### Band gap, density, formation energy and volume per atom of crystals that contain iodine

For 9 crystals that contain iodine, the band gap, density, formation energy and volume per atom were calculated with SCAN using VASP, and the results are collected below.

\begin{tabular}{lrrrrr}
\hline
crystal & structure & band gap (eV) & density (g/cm³) & formation energy (eV/atom) & volume per atom (Å³) \\
\hline
LiI & rock salt & 5.0 & 4.107 & -1.48 & 27.06 \\
LiI & NiAs type & 5.1 & 4.126 & -1.48 & 26.93 \\
Ca2BiI & P3m1 & 1.7 & 4.327 & -1.31 & 39.92 \\
CaHI & P6\_3/mmc & 3.2 & 4.168 & -1.27 & 22.31 \\
CsPbI3 & cubic perovskite & 1.6 & 4.728 & -1.25 & 50.63 \\
K2PtI3Br & Amm2 & 1.5 & 4.417 & -1.22 & 39.41 \\
InI & rock salt & 1.5 & 4.760 & -0.60 & 42.16 \\
AgI & rock salt & 1.0 & 6.890 & -0.34 & 28.29 \\
Pb2SbI & P3m1 & 0.2 & 6.864 & -0.28 & 40.10 \\
\hline
\end{tabular}

The band gap mostly falls as the formation energy rises. CaHI and Ca2BiI go against this: CaHI has a formation energy of −1.27 eV/atom and Ca2BiI one of −1.31 eV/atom, but the band gap is 3.2 eV for CaHI and 1.7 eV for Ca2BiI, so that of CaHI is larger.